The data set covers 16 crystals that contain phosphorus. For each of them the table gives the band gap and mean nearest-neighbour distance, calculated with LAK in VASP 6.6.1.

| crystal | structure | band gap (eV) | mean nearest-neighbour distance (Å) |
|---|---|---|---|
| In2BAsP2 | P3m1 | 0.000 | 2.321 |
| In2SbP | R3m | 0.000 | 2.673 |
| Al3SbPN | P3m1 | 0.000 | 2.200 |
| CaFe2AsP | I4mm | 0.000 | 2.400 |
| Ca2LaSiP | P4mm | 0.276 | 2.805 |
| In5As2P3 | I-4m2 | 0.853 | 2.618 |
| Al3SbAsP | P3m1 | 1.117 | 2.474 |
| Al2SbP | P-4m2 | 1.246 | 2.499 |
| AlBP2 | P-4m2 | 1.420 | 2.133 |
| GaIn3P4 | P-43m | 1.506 | 2.484 |
| VPO5 | C2/c | 1.509 | 1.609 |
| Ga2AsP | R3m | 1.590 | 2.419 |
| Al2BP3 | I-4m2 | 1.595 | 2.221 |
| BP | zinc blende | 1.784 | 1.972 |
| CdSiP2 | I-42d | 1.992 | 2.353 |
| KMgP | P4/nmm | 2.640 | 2.878 |

In this table KMgP reaches the largest mean nearest-neighbour distance, 2.878 Å, while VPO5 has the smallest mean nearest-neighbour distance, 1.609 Å. Across this table, the mean nearest-neighbour distance shows no clear dependence on the band gap.